# Crystals of space group I-4m2 that contain tin: maximum zone-centre phonon frequency without LO shift, elastic constant C44 and elastic constant C13

The maximum zone-centre phonon frequency without LO shift, elastic constant C44 and elastic constant C13 of 9 crystals of space group I-4m2 that contain tin follow. They were calculated with SevenNet, using SevenNet-l3i5.

| crystal | max. phonon at Γ, no LO shift (cm⁻¹) | C44 (GPa) | C13 (GPa) |
|---|---|---|---|
| Ge4Sn | 220.8 | 20.65 | 43 |
| Si3Ge5Sn2 | 334.8 | 28.61 | 50 |
| Si2Ge3Sn | 337.4 | 30.41 | 50 |
| Si2Sn3C | 426.6 | 33.42 | 53 |
| Si9Sn | 444.1 | 45.86 | 56 |
| Hf2SiSnO8 | 912.5 | 46.74 | 130 |
| TiSi2SnO8 | 1006.5 | 61.82 | 155 |
| ZrSi2SnO8 | 968.8 | 80.82 | 140 |
| HfSi2SnO8 | 968.2 | 84.10 | 140 |

TiSi2SnO8 has the highest elastic constant C13 in the table, 155 GPa. Ge4Sn has the lowest elastic constant C13, 43 GPa. In most cases a higher maximum zone-centre phonon frequency without LO shift goes with a higher elastic constant C13. This is a tendency, not a law. Split the table. The 4 crystals that contain oxygen average 141 GPa in elastic constant C13. The others average 50 GPa.